# Surface energy, mean nearest-neighbour distance, band gap and ionisation energy of films that contain oxygen

This table gives surface energy, mean nearest-neighbour distance, band gap and ionisation energy for 12 films that contain oxygen. Calculations done in Quantum ESPRESSO at the PBEsol level.

```
crystal          crystal structure    film  surface energy (J/m²)  mean nearest-neighbour distance (Å)  band gap (eV)  ionisation energy (eV)
ZrO2(001)                   P2_1/c   7.8 Å                    1.4                                 1.99            3.9                    7.17
HfO2(010)                   Pca2_1  10.0 Å                    2.0                                 2.05            3.6                    7.11
BeO(001)                  P4_2/mnm  10.8 Å                    1.9                                 1.59            5.5                    7.05
Sc2O3(0001)                  P-3m1  16.6 Å                    0.6                                 2.10            3.7                    6.95
Al2O3(0001)                   R-3c  10.8 Å                    1.8                                 1.81            4.9                    6.60
PbSO3(010)                  P2_1/m   8.0 Å                    0.4                                 1.74            2.5                    6.00
Zn3CdO4(010)                    Cm   8.3 Å                    0.9                                 1.95            1.0                    5.93
In2O3(100)                    Pbcn  11.9 Å                    1.2                                 2.11            1.0                    5.89
Sc2SnO5(001)                  Cmcm  15.7 Å                    1.4                                 2.00            3.4                    5.35
VCrO4(110)                    Cmcm   9.2 Å                    1.4                                 1.73            0.2                    4.88
BaZnO2(10-10)               P3_121  17.0 Å                    0.9                                 2.08            2.0                    4.24
Na3In2CoO6(010)               C2/m   4.7 Å                    1.3                                 2.05            0.3                    3.46
```

Band gap and ionisation energy tend to rise together here. There are exceptions. Al2O3(0001) is an exception with respect to HfO2(010). Its band gap is larger (4.9 eV against 3.6 eV), but its ionisation energy is lower (6.60 eV against 7.11 eV). ZrO2(001) has the highest ionisation energy in the table, 7.17 eV. Na3In2CoO6(010) has the lowest, 3.46 eV.